Calculations with PET-OMat-S in UPET yield the elastic constant C33 and minimum optical phonon frequency of the 9 crystals of four elements in the table.

| crystal | C33 (GPa) | min. optical phonon at Γ (cm⁻¹) |
|---|---|---|
| Cr6AlSiC4 (P-6m2) | 364.46 | 69.91 |
| NbSi2SnC2 (P3m1) | 331.58 | 49.42 |
| Ta4V6SiPb (P-3m1) | 293.99 | 73.03 |
| V3Ga2Fe3N2 (P-4m2) | 286.90 | 83.99 |
| TiCoRuSi6 (I4mm) | 257.30 | 133.21 |
| YTaBe2Si2 (P-3m1) | 215.24 | 147.21 |
| MnNiTeSe (P3m1) | 113.01 | 95.89 |
| MgPb2Se2S (P-3m1) | 83.39 | 43.67 |
| LiY3Mg2Pd2 (R-3m) | 40.31 | 61.70 |

No evident pattern links the elastic constant C33 to the minimum optical phonon frequency among these crystals. In the table, the highest minimum optical phonon frequency belongs to YTaBe2Si2 (147.21 cm⁻¹) and the lowest minimum optical phonon frequency to MgPb2Se2S (43.67 cm⁻¹).

Calculations of this kind do not show whether all of these crystals can be made, and some exist only on paper.